The table lists the band gap and formation energy of 10 crystals of space group P-1 that contain nitrogen, calculated with PBE in Quantum ESPRESSO.

```
crystal       band gap (eV)  formation energy (eV/atom)
Sc2Al3GaN6             1.38                     −1.1476
YAl10InN12             3.54                     −0.9836
ScAl2Ga2N5             2.15                     −0.8082
Rb3Ag2AuC6N6           3.24                     −0.0807
ScInN2                 1.22                     −0.7610
Rb3AgAu2C6N6           3.21                     −0.1077
YScIn2N4               0.84                     −0.7180
YSc8InN10              0.48                     −1.6518
Sc8AlInN10             0.53                     −1.5773
Y2Sc4AlInN8            0.68                     −1.3901
```

Formation energy and band gap mostly rise together here. YScIn2N4 runs against this: its formation energy is higher than that of YAl10InN12 (−0.7180 eV/atom against −0.9836 eV/atom), but its band gap is smaller (0.84 eV against 3.54 eV). Averaged over the 7 crystals that contain scandium, the band gap is 1.04 eV. The remaining crystals average 3.33 eV. These results do not establish that each crystal can be made, and some of them exist only on paper.